### Calculated density of states near the Fermi level, distance to the site's neighbours and change in volume per atom for point defects in crystals that contain lanthanum

We ran PBEsol calculations in the unnamed plane-wave code for 7 point defects in crystals that contain lanthanum, and the table gives their density of states near the Fermi level, distance to the site's neighbours and change in volume per atom.

| crystal | crystal structure | defect | DOS within 0.4 eV of the Fermi level (states/eV per atom) | mean distance to neighbours (Å) | change in volume (%) |
|---|---|---|---|---|---|
| LaCuO3 | R-3c | 25% Cd | 0.282 | 2.1309 | 5.99 |
| LaNi2P2 | I4/mmm | 25% S | 0.663 | 2.4164 | 4.05 |
| La2BiO2 | I4/mmm | S-doped, cell of 25 atoms | 0.187 | 2.6156 | 3.43 |
| LaTiO3 | Pnma | 4.17% F | 0.486 | 2.1280 | 0.77 |
| La2Sb | I4/mmm | Pb-doped, cell of 30 atoms | 1.178 | 3.3712 | 0.63 |
| LaNiAuSn2 | Cmme | Sb-doped, cell of 30 atoms | 0.411 | 2.7245 | 0.04 |
| LaAu | Cmcm | 12.5% Y, −0.5% biaxial strain in the (001) plane | 0.827 | 3.0741 | −1.32 |

The largest change in volume per atom in the table belongs to LaCuO3 with 25% Cd, at 5.99 %. At the other end is LaAu with 12.5% Y, with −1.32 %. In most pairs, the crystal with the larger distance to the site's neighbours has the smaller change in volume per atom. Compare LaNi2P2 with 25% S with LaTiO3 with 4.17% F. With 2.4164 Å, LaNi2P2 with 25% S has a larger distance to the site's neighbours than LaTiO3 with 4.17% F (2.1280 Å), and still its change in volume per atom of 4.05 % is larger than that of LaTiO3 with 4.17% F, which is 0.77 %.